Calculated maximum zone-centre phonon frequency without LO shift, elastic constant C44 and elastic constant C33 of crystals that contain lutetium

Below are 10 crystals that contain lutetium with their maximum zone-centre phonon frequency without LO shift, elastic constant C44 and elastic constant C33, as calculated in SevenNet with SevenNet-0. The mean atomic mass in the table comes straight from the formula, not from the calculations.

| crystal | structure | max. phonon at Γ, no LO shift (cm⁻¹) | mean atomic mass (u) | C44 (GPa) | C33 (GPa) |
|---|---|---|---|---|---|
| LuScO3 | P-3m1 | 575.4 | 53.58 | 87.0 | 190 |
| LuGa2Ni2C | I4/mmm | 605.2 | 73.97 | 37.7 | 212 |
| LuYO3 | P-3m1 | 517.0 | 62.37 | 75.2 | 187 |
| Lu2NbVO8 | I-4 | 778.9 | 51.81 | 37.8 | 206 |
| Lu2GaInO6 | P-6m2 | 659.8 | 63.05 | 75.5 | 209 |
| LuMn2AlAs | I4mm | 358.8 | 77.35 | 34.9 | 135 |
| LuTaSe4 | P-4m2 | 225.0 | 111.97 | 8.5 | 113 |
| Lu2ScAlO6 | R3 | 644.5 | 51.79 | 82.2 | 196 |
| LuScPCl | R3m | 300.3 | 71.59 | 30.9 | 44 |
| LuYAl2O6 | P-3m1 | 819.6 | 41.38 | 123.3 | 276 |

On the whole, the elastic constant C44 and the mean atomic mass move in opposite directions: a higher elastic constant C44 tends to come with a lower mean atomic mass. Lu2GaInO6 and Lu2NbVO8 go the other way. Although the elastic constant C44 of Lu2GaInO6 (75.5 GPa) is higher than that of Lu2NbVO8 (37.8 GPa), the mean atomic mass of Lu2GaInO6 (63.05 u) is higher than that of Lu2NbVO8 (51.81 u). The mean elastic constant C44 is 80.2 GPa for the 6 crystals that contain oxygen and 28.0 GPa for all other crystals in the table.